**Density, refractive index, formation energy and static permittivity of crystals that contain silicon**

Below are 10 crystals that contain silicon with their density, refractive index, formation energy and static permittivity, all computed with PBEsol using VASP 6.6.1.

\begin{tabular}{lrrrrr}
\hline
crystal & structure & density (g/cm³) & long-wavelength refractive index & formation energy (eV/atom) & static relative permittivity \\
\hline
GeSiC2 & Cm & 4.7 & 2.8 & 0.05 & 10.89 \\
TiSi3C4 & Amm2 & 3.4 & 3.2 & -0.13 & 15.26 \\
Zn3Si2GeC3S3 & P31m & 4.5 & 2.8 & -0.13 & 11.24 \\
Si2GeN4 & I-42d & 4.3 & 2.2 & -0.84 & 10.18 \\
Si5GeN8 & R-3m & 4.5 & 2.4 & -0.97 & 13.26 \\
SiN & Pnnm & 2.8 & 2.3 & -0.97 & 8.47 \\
HfSi2N4 & I-42d & 6.7 & 2.6 & -1.32 & 22.35 \\
SiC2O6 & C2 & 3.2 & 1.8 & -1.59 & 6.65 \\
SiO2 & P4\_12\_12 & 2.2 & 1.5 & -2.88 & 4.01 \\
HfSiO4 & P4/nbm & 7.9 & 2.1 & -3.21 & 16.27 \\
\hline
\end{tabular}

Crystals with a higher formation energy tend to have a higher refractive index. Not every pair fits. Although the formation energy of Si2GeN4 is higher than that of HfSi2N4 (-0.84 eV/atom, -1.32 eV/atom), its refractive index, 2.2, is lower than the 2.6 of HfSi2N4.